The table below gives calculated values of the volume per atom, formation energy and maximum zone-centre phonon frequency without LO shift for 16 crystals that contain magnesium. All calculations used MACE-MPA-0 as implemented in MACE 0.3.16.

```
crystal             volume per atom (Å³)  formation energy (eV/atom)  max. phonon at Γ, no LO shift (cm⁻¹)
NaMgPO3 (Cmcm)                     12.77                      −1.848                                 793.8
Mg4Ni3 (C2/m)                      16.34                      −0.058                                 300.7
Mg3BeO4 (Cm)                       10.91                      −2.689                                 677.5
MgAlAu2 (P6_3/mmc)                 18.24                      −0.491                                 268.6
MgScGaO4 (Imma)                    11.53                      −2.829                                 620.1
Mg2Zn2SnO5 (R3m)                   13.50                      −1.915                                 559.7
MgAg6O4 (P6_3mc)                   14.51                      −0.462                                 529.6
MgGa2As2 (R-3m)                    21.71                      −0.330                                 236.8
MgRuO3 (C2/c)                      11.82                      −1.687                                 603.7
MgCuO2 (P-6m2)                     11.19                      −1.679                                 495.7
CaLi2MgAsPO8 (P3)                  11.31                      −2.453                                1055.1
Mg2TiGeO6 (C2/m)                    9.73                      −2.550                                 676.3
MgS (wurtzite)                     23.19                      −1.432                                 315.3
Mg2ZnCdSe4 (I-42m)                 26.96                      −0.960                                 260.6
MgGa6Fe6 (P6/mmm)                  14.07                      −0.192                                 276.0
Mg2BiCl (R3m)                      28.01                      −0.610                                 248.8
```

Among the crystals listed, the highest maximum zone-centre phonon frequency without LO shift is found for CaLi2MgAsPO8, at 1055.1 cm⁻¹, while MgGa2As2 has the lowest, at 236.8 cm⁻¹. There is a clear tendency for the volume per atom to be smaller in crystals whose maximum zone-centre phonon frequency without LO shift is higher. One departure from this trend involves NaMgPO3 and MgCuO2: although the maximum zone-centre phonon frequency without LO shift of NaMgPO3 is higher (793.8 cm⁻¹ versus 495.7 cm⁻¹), its volume per atom, 12.77 Å³, is larger than that of MgCuO2, 11.19 Å³. Nor does the tendency hold for CaLi2MgAsPO8 and Mg2TiGeO6. Here the maximum zone-centre phonon frequency without LO shift of CaLi2MgAsPO8, 1055.1 cm⁻¹, is higher than the 676.3 cm⁻¹ of Mg2TiGeO6, but the corresponding volume per atom values are 11.31 Å³ and 9.73 Å³, so the volume per atom of CaLi2MgAsPO8 is larger. The 9 crystals that contain oxygen have a mean maximum zone-centre phonon frequency without LO shift of 667.9 cm⁻¹, compared with 272.4 cm⁻¹ for the rest.

Whether each of these crystals can actually be made is not established by such calculations. Some are known only on paper.